Computed values for crystals that contain copper: degree of spin polarisation near the Fermi level, density of states near the Fermi level and net spin moment per atom

The table below gives the degree of spin polarisation near the Fermi level, density of states near the Fermi level and net spin moment per atom of 12 crystals that contain copper, calculated with PBEsol in the unnamed plane-wave code. Unlike the other values, the mean atomic mass is fixed by the formula and was not calculated.

| crystal | mean atomic mass (u) | degree of spin polarisation (%) | DOS within 0.2 eV of the Fermi level (states/eV per atom) | net moment per atom (μB) |
|---|---|---|---|---|
| CuF2 (P4_2/mnm) | 34 | 98 | 0.42 | 0.33 |
| Zn2Cu3O5 (R-3m) | 40 | 45 | 0.59 | 0.04 |
| SrCuO2 (Cmcm) | 46 | 1 | 0.73 | 0.04 |
| TiAlCu (Imma) | 46 | 17 | 0.83 | 0.29 |
| BaCu3O4 (Cmmm) | 49 | 1 | 0.32 | 0.06 |
| CdCu2SnO4 (P-3m1) | 53 | 34 | 0.43 | 0.07 |
| Ti4NiCu5 (P4/mmm) | 57 | 8 | 0.99 | 0.26 |
| Co7Cu3 (Amm2) | 60 | 56 | 0.80 | 1.10 |
| CoCu3 (C2/c) | 62 | 54 | 0.76 | 0.36 |
| Al3CoCuPt (P4mm) | 66 | 5 | 0.33 | 0.08 |
| CoCuAg (P3m1) | 77 | 64 | 0.86 | 0.53 |
| Co2CuW (P3m1) | 91 | 43 | 1.08 | 0.60 |

There is a general tendency for a higher degree of spin polarisation near the Fermi level to be accompanied by a larger net spin moment per atom. The tendency does not hold for Zn2Cu3O5 and Ti4NiCu5. Here the crystal with the higher degree of spin polarisation near the Fermi level, Zn2Cu3O5 (45 % against 8 %), has the smaller net spin moment per atom (0.04 μB against 0.26 μB).